# Table of volume per atom, formation energy and density for crystals of two elements

This table holds volume per atom, formation energy and density for 8 crystals of two elements. The values come from MACE-MPA-0 calculations run in MACE. Unlike the other columns, the mean atomic mass comes from the formula and was not calculated.

```
crystal    structure  mean atomic mass (u)  volume per atom (Å³)  formation energy (eV/atom)  density (g/cm³)
GaBi            R-3m                 139.4                 27.27                        0.13            8.485
GeSn3          I-42d                 107.2                 25.99                        0.08            6.848
GeSb       NiAs type                  97.2                 25.23                        0.17            6.396
LaPd2         P6/mmm                 117.2                 22.74                       -0.76            8.562
Al5W          P6_322                  53.1                 15.11                       -0.15            5.840
Al3Cu           R-3m                  36.1                 15.09                       -0.06            3.976
TiN      zinc blende                  30.9                 11.82                       -1.44            4.344
TiN            Pm-3m                  30.9                 11.71                       -0.89            4.388
```

For the formation energy, the two ends of the table are TiN (zinc blende) at -1.44 eV/atom and GeSb at 0.17 eV/atom. In most pairs, the crystal with the higher formation energy also has the larger volume per atom. Al3Cu and LaPd2 go against this. The formation energy is -0.06 eV/atom for Al3Cu and -0.76 eV/atom for LaPd2, while the volume per atom is 15.09 Å³ for Al3Cu and 22.74 Å³ for LaPd2, so Al3Cu has the smaller volume per atom despite its higher formation energy.